Maximum atomic spin moment and substitution energy of point defects in crystals that contain oxygen

The table below covers 8 point defects in crystals that contain oxygen and gives the maximum atomic spin moment and substitution energy of each. PBEsol calculations in VASP supply every value.

| crystal | crystal structure | defect | max. spin moment of an atom (μB) | substitution energy (eV) |
|---|---|---|---|---|
| TiVO4 | Cmmm | Nb-doped, cell of 24 atoms | 1.21 | -1.35 |
| MnGeO3 | R-3 | In-doped, cell of 40 atoms | 4.38 | 0.77 |
| La2TiZnO6 | R-3 | Hf-doped, cell of 30 atoms | 0.42 | 1.91 |
| BaTi2PbO6 | I4mm | Cu-doped, cell of 40 atoms | 0.52 | 2.33 |
| Na3ClO | Pm-3m | S-doped, cell of 40 atoms | 0.13 | 2.49 |
| BaSrTi2O6 | Pmm2 | N-doped, cell of 30 atoms | 0.49 | 5.18 |
| Mg2ZnO3 | Immm | N-doped, cell of 30 atoms | 0.32 | 5.29 |
| Al2AsPO8 | I-4 | Hg-doped, cell of 24 atoms | 0.19 | 8.98 |

The substitution energy ranges from -1.35 eV for Nb-doped TiVO4 to 8.98 eV for Hg-doped Al2AsPO8. In most cases, a crystal whose maximum atomic spin moment is larger has a lower substitution energy. N-doped Mg2ZnO3 and S-doped Na3ClO run against this tendency: N-doped Mg2ZnO3 has the larger maximum atomic spin moment (0.32 μB against 0.13 μB), yet its substitution energy is higher (5.29 eV against 2.49 eV). Each defect energy describes a neutral defect whose atoms come from or go to the pure elements.